We calculated the volume per atom and lattice thermal conductivity at 300 K of 8 crystals of space group P-43m. The method was r2SCAN. The calculations ran in VASP 6.6.1.

| crystal | volume per atom (Å³) | lattice thermal conductivity at 300 K (W/(m K)) |
|---|---|---|
| GaAl3N4 | 10.66 | 128 |
| Ga3InP4 | 21.53 | 62 |
| Mg3ZnO4 | 11.82 | 42 |
| MgBe3Se4 | 19.38 | 30 |
| LaSc3N4 | 16.19 | 24 |
| Be3CdSe4 | 19.95 | 14 |
| MgZn3Te4 | 29.82 | 12 |
| ZnHg3S4 | 24.31 | 1 |

Crystals with a higher lattice thermal conductivity at 300 K mostly have a smaller volume per atom. The tendency does not hold for Ga3InP4 and LaSc3N4. The lattice thermal conductivity at 300 K of Ga3InP4 is 62 W/(m K), that of LaSc3N4 is 24 W/(m K). The volume per atom of Ga3InP4 is 21.53 Å³, that of LaSc3N4 is 16.19 Å³, so it is larger for Ga3InP4.